**Crystals of three elements: elastic constant C33, Debye temperature and longitudinal speed of sound**

For 20 crystals of three elements, the table gives the elastic constant C33, Debye temperature and longitudinal speed of sound as obtained from SevenNet-l3i5 calculations carried out with SevenNet 0.13.0. Unlike the other columns, the mean atomic mass needs no calculation. It is fixed by the formula alone.

| crystal | C33 (GPa) | elastic Debye temperature (K) | mean atomic mass (u) | longitudinal speed of sound (km/s) |
|---|---|---|---|---|
| CsRbBr2 (P4/mmm) | 29.83 | 119 | 94.5 | 2.34 |
| GaInS2 (P4/mmm) | 110.78 | 258 | 62.2 | 4.21 |
| Co4NiGe10 (I4/mmm) | 139.54 | 229 | 68.0 | 4.35 |
| GaAlAs2 (P-4m2) | 89.15 | 303 | 61.6 | 4.87 |
| Al2PbC2 (P-3m1) | 143.41 | 341 | 57.0 | 5.00 |
| ZrZnP (P-62m) | 181.27 | 267 | 62.5 | 5.05 |
| Fe2Ni5Pt (P4/mmm) | 261.07 | 374 | 75.0 | 5.07 |
| Al2Co2Pt (I4/mmm) | 247.13 | 354 | 73.4 | 5.23 |
| Co2NiAg (I4/mmm) | 227.21 | 379 | 71.1 | 5.37 |
| InIrO4 (I4_1md) | 348.87 | 370 | 61.8 | 5.59 |
| Ge3Sn3N8 (P-6) | 256.06 | 415 | 49.0 | 5.78 |
| MnFeNi2 (P-6m2) | 511.91 | 470 | 57.0 | 5.81 |
| BaNbO3 (P6_3/mmc) | 204.25 | 408 | 55.6 | 5.82 |
| Ta5VN6 (P-62m) | 594.09 | 454 | 86.6 | 6.11 |
| TiNb2N3 (P-3m1) | 406.09 | 531 | 45.9 | 7.36 |
| Mg4ZnO5 (R-3m) | 285.82 | 705 | 24.3 | 7.92 |
| Al3GaO6 (R-3) | 309.75 | 783 | 24.7 | 8.67 |
| Sc3AlO6 (R32) | 263.33 | 693 | 25.8 | 8.70 |
| Si3Ge3N8 (R3) | 427.40 | 762 | 29.6 | 8.95 |
| ScAlO3 (R32) | 295.52 | 761 | 24.0 | 9.17 |

The highest elastic constant C33 in the table belongs to Ta5VN6 (594.09 GPa), the lowest to CsRbBr2 (29.83 GPa). There is a general tendency in the table for the elastic constant C33 to be higher when the Debye temperature is higher. The trend does not hold for Al3GaO6 and Ta5VN6. With 783 K, Al3GaO6 has the higher Debye temperature (against 454 K for Ta5VN6), but its elastic constant C33 is lower: 309.75 GPa against 594.09 GPa.